Density, formation energy, effective electron mass and minimum direct gap of crystals of three elements

The table lists density, formation energy, effective electron mass and minimum direct gap for 7 crystals of three elements. All values were calculated with rev-vdW-DF2 in CP2K.

```json
[
  {"crystal": "Rb2Pd3Te4", "structure": "Fddd", "density (g/cm³)": 5.836, "formation energy (eV/atom)": -0.6086, "electron mass (mₑ)": 0.5, "minimum direct gap (eV)": 0.44},
  {"crystal": "Hf4Se7S", "structure": "P3m1", "density (g/cm³)": 7.239, "formation energy (eV/atom)": -1.4397, "electron mass (mₑ)": 0.5, "minimum direct gap (eV)": 1.25},
  {"crystal": "AuBS2", "structure": "I-42d", "density (g/cm³)": 7.044, "formation energy (eV/atom)": -0.1693, "electron mass (mₑ)": 0.2, "minimum direct gap (eV)": 1.51},
  {"crystal": "Mg3CdSe4", "structure": "P-43m", "density (g/cm³)": 3.736, "formation energy (eV/atom)": -1.0450, "electron mass (mₑ)": 0.1, "minimum direct gap (eV)": 1.70},
  {"crystal": "Ba3Te2Se", "structure": "P-6m2", "density (g/cm³)": 4.991, "formation energy (eV/atom)": -1.8577, "electron mass (mₑ)": 0.5, "minimum direct gap (eV)": 2.04},
  {"crystal": "LiBS2", "structure": "I-42d", "density (g/cm³)": 2.314, "formation energy (eV/atom)": -0.9261, "electron mass (mₑ)": 0.4, "minimum direct gap (eV)": 2.37},
  {"crystal": "GeH3F", "structure": "P2_1/c", "density (g/cm³)": 2.420, "formation energy (eV/atom)": -0.5348, "electron mass (mₑ)": 0.6, "minimum direct gap (eV)": 5.41}
]
```

GeH3F has the largest minimum direct gap in the table, at 5.41 eV. Rb2Pd3Te4 has the smallest, at 0.44 eV. Sorting by the minimum direct gap roughly sorts the crystals by the density in reverse. Hf4Se7S and Rb2Pd3Te4 go against the tendency. The minimum direct gap is larger for Hf4Se7S, at 1.25 eV against 0.44 eV. Its density is still higher, at 7.239 g/cm³ against 5.836 g/cm³.